The table below lists the maximum gap near the Fermi level and outward shift of the neighbours of 7 point defects in crystals that contain scandium. All values were calculated with r2SCAN in VASP 6.6.1.

```
crystal   crystal structure                                               defect  max. gap near the Fermi level (eV)  mean outward shift of neighbours (Å)
YSc5N6                 C2/m           N vacancy (next to 6 Sc), cell of 35 atoms                                 0.3                                 0.089
Sc4AlN5                I4/m  N vacancy (next to 1 Al and 5 Sc), cell of 29 atoms                                 0.4                                 0.073
ScAlN2               P4/mmm                         Al vacancy, cell of 31 atoms                                 1.1                                 0.227
YScIn2N4               Pmm2            N vacancy (site 3 of 4), cell of 31 atoms                                 1.5                                 0.041
ScAl3N4               Pm-3m                  Sc-on-Al antisite, cell of 32 atoms                                 1.9                                 0.087
Sc3AlN4               P-43m                  Al-on-Sc antisite, cell of 32 atoms                                 2.9                                -0.152
Sc2AsPO8              I-4m2            O vacancy (next to 1 P), cell of 35 atoms                                 2.9                                -0.154
```

In general, the outward shift of the neighbours tends to be smaller where the maximum gap near the Fermi level is larger. A counterexample is provided by the Al vacancy in ScAlN2 and the N vacancy in YSc5N6. With a maximum gap near the Fermi level of 1.1 eV, the Al vacancy in ScAlN2 exceeds the 0.3 eV of the N vacancy in YSc5N6 in this respect, yet its outward shift of the neighbours is larger: 0.227 Å, as opposed to 0.089 Å for the N vacancy in YSc5N6.